The unnamed code was used to calculate distance to the site's neighbours, maximum gap near the Fermi level and change in volume per atom at the r2SCAN+D4 level for 10 point defects in crystals that contain tellurium, and the table reports the values obtained.

```
crystal      crystal structure                                                                defect  mean distance to neighbours (Å)  max. gap near the Fermi level (eV)  change in volume (%)
ZnTe               zinc blende                                                              12.5% Ga                            2.743                                0.79                   2.5
Zn5CdTe3Se3               P3m1                                            Cl-doped, cell of 36 atoms                            2.659                                0.35                   1.5
Sr5TeSe4                  I4/m                                            Sb-doped, cell of 40 atoms                            3.286                                1.39                   1.2
Zn3CdTe4                    Pm                                                              8.33% Al                            2.662                                1.47                   1.2
ZnBeTe2                  I-42d                                            Ga-doped, cell of 32 atoms                            2.752                                1.20                   1.0
GaInCuAgTe4                I-4                                                              12.5% Hg                            2.794                                0.54                   0.5
MgZn4Te2Se3                 Cm                                                              6.67% As                            2.393                                1.81                  -0.1
Ga2TeSe                    R3m  Cl-doped, −0.5% biaxial strain in the (0001) plane, cell of 28 atoms                            2.611                                0.93                  -0.4
Ga2Te5                    I4/m                                                              6.25% Zn                            2.660                                1.19                  -0.8
Bi2Te2S                   R-3m                                            Mg-doped, cell of 35 atoms                            2.841                                0.79                  -2.2
```

No clear relation between distance to the site's neighbours and maximum gap near the Fermi level is seen in this table. Cl-doped Zn5CdTe3Se3 and Ga2Te5 with 6.25% Zn have nearly the same distance to the site's neighbours (2.659 Å and 2.660 Å) but clearly different maximum gaps near the Fermi level (0.35 eV and 1.19 eV).